## Crystals that contain phosphorus: phonon-limited hole mobility at 300 K and c-axis phonon-limited electron mobility at 300 K

The phonon-limited hole mobility at 300 K and c-axis phonon-limited electron mobility at 300 K shown here for 12 crystals that contain phosphorus are calculated values. VASP was used, with r2SCAN as the method. Mobilities combine HSE06 bands (VASP) with GGA electron–phonon couplings (Quantum ESPRESSO).

```
crystal    structure  hole mobility at 300 K (cm²/(V s))  c-axis phonon-limited electron mobility at 300 K (cm²/(V s))
AlGaInP3        P3m1                              152.41                                                         373.9
AlInP2         I-42d                              110.73                                                         164.9
In3AsP2        I-4m2                              216.45                                                        6094.8
AlGeP           P3m1                              499.75                                                         379.1
Al2GaAsP2       P3m1                              203.07                                                         407.5
AlB2SbP2        P3m1                              964.14                                                         228.6
Ga2AsP           R3m                              466.60                                                        1144.8
In3AsP2         P3m1                              278.49                                                        6264.2
In2BP3         I-4m2                              275.80                                                         107.3
GaB2SbP2        P3m1                             1507.79                                                         276.4
Al2InP3         P3m1                              109.25                                                         306.9
AlGaBP3         P3m1                              255.18                                                         125.3
```

When the phonon-limited hole mobility at 300 K and the c-axis phonon-limited electron mobility at 300 K are compared across the table, no consistent relation is found. Among the listed crystals, 4 contain arsenic. Their mean c-axis phonon-limited electron mobility at 300 K is 3477.8 cm²/(V s), against 245.3 cm²/(V s) for the others.

It should be kept in mind that some of these crystals exist only on paper. Calculations of this kind do not establish whether they can be made.